# Worked example: elastic constant C13 and Young's modulus of crystals of space group R3m

The elastic constant C13 and Young's modulus of 9 crystals of space group R3m were calculated with PBEsol. The program was GPAW. The results are in the table.

```
crystal	C13 (GPa)	Young's modulus (GPa)
MnInCl3	24	40
Mg2TeS	30	39
Cs2TeBr3Cl3	6	16
InCdBiTe	24	40
MnInBr3	19	32
Cd2PI	10	24
MnInF3	52	51
CdPbTeSe	45	58
Zn2TeS	36	72
```

Of all the crystals, MnInF3 has the highest elastic constant C13. It is 52 GPa. At the other end stands Cs2TeBr3Cl3, with 6 GPa. As a rule, the elastic constant C13 is higher in the crystals whose Young's modulus is higher. The rule is not strict. Not every pair follows the trend. Take Zn2TeS and MnInF3, with a Young's modulus of 72 GPa and 51 GPa. The elastic constant C13 values are 36 GPa and 52 GPa. So the elastic constant C13 of Zn2TeS is lower, against the trend. Whether all of these crystals can be made is not shown by calculations of this kind. Some exist only on paper.